### Crystals of space group R-3 that contain oxygen: minimum direct gaps

Values of minimum direct gaps for 10 crystals of space group R-3 that contain oxygen. They were calculated in VASP with mBJ. Structures were relaxed with r2SCAN before these calculations. The mean atomic mass is not a calculated result. It follows from the formula.

| crystal | mean atomic mass (u) | minimum direct gap (eV) |
|---|---|---|
| KAlC2O6 | 19 | 7.3 |
| RbAlC2O6 | 23 | 7.2 |
| CsAlC2O6 | 28 | 7.0 |
| MgTiO3 | 24 | 4.6 |
| LuInO3 | 68 | 4.5 |
| CaLa2TiO6 | 46 | 4.1 |
| TiZnO3 | 32 | 3.9 |
| ZrMnO3 | 39 | 3.3 |
| LaPb2BiO6 | 86 | 2.5 |
| MnSnO3 | 44 | 1.9 |

For minimum direct gap, the top value is 7.3 eV, for KAlC2O6. The bottom value is 1.9 eV, for MnSnO3. The mean atomic mass mostly runs against the minimum direct gap. A larger minimum direct gap tends to mean a lower mean atomic mass.

LuInO3 goes against this: its minimum direct gap is larger than that of ZrMnO3 (4.5 eV against 3.3 eV), yet its mean atomic mass is higher (68 u against 39 u). Down one group: KAlC2O6 7.3 eV, RbAlC2O6 7.2 eV, CsAlC2O6 7.0 eV. The minimum direct gap falls at each step. Split the table by whether the crystals contain carbon. The 3 that do have a mean minimum direct gap of 7.2 eV. The others average 3.5 eV.